Point defects in crystals that contain sulfur: substitution energy, maximum gap near the Fermi level, distance to the site's neighbours and change in volume per atom

The table lists the substitution energy, maximum gap near the Fermi level, distance to the site's neighbours and change in volume per atom of 7 point defects in crystals that contain sulfur. All values were calculated with r2SCAN in VASP.

| crystal | crystal structure | defect | substitution energy (eV) | max. gap near the Fermi level (eV) | mean distance to neighbours (Å) | change in volume (%) |
|---|---|---|---|---|---|---|
| Sr2SnS4 | Ama2 | Ga-doped, cell of 28 atoms | 0.807 | 2.99 | 2.29 | -1.8 |
| CdZnS2 | P-4m2 | Ga-doped, cell of 32 atoms | 1.310 | 1.83 | 2.36 | -0.1 |
| TlS | I4/mcm | Zn-doped, cell of 32 atoms | -0.457 | 0.66 | 2.40 | -3.3 |
| AlCuTeS | I2_12_12_1 | Si-doped, cell of 32 atoms | 2.630 | 0.47 | 2.49 | 0.2 |
| Cr2S3 | R-3 | Br-doped, cell of 30 atoms | 0.384 | 0.53 | 2.66 | 2.6 |
| CdS | rock salt | Er-doped, cell of 32 atoms | -3.409 | 0.71 | 2.76 | 1.0 |
| HgS | zinc blende | Pb-doped, cell of 32 atoms | -0.334 | 0.44 | 2.81 | 1.8 |

- Of all crystals listed, Br-doped Cr2S3 has the largest change in volume per atom (2.6 %). Zn-doped TlS has the smallest change in volume per atom (-3.3 %).
- There is a tendency for change in volume per atom and distance to the site's neighbours to move in the same direction. Crystals with a larger change in volume per atom mostly show a larger distance to the site's neighbours.
- An example against the trend is Ga-doped Sr2SnS4. Its change in volume per atom of -1.8 % exceeds the -3.3 % of Zn-doped TlS. Its distance to the site's neighbours of 2.29 Å is nonetheless smaller than that of Zn-doped TlS, which is 2.40 Å.

All defects are neutral. Their energies refer to atoms exchanged with the pure elements.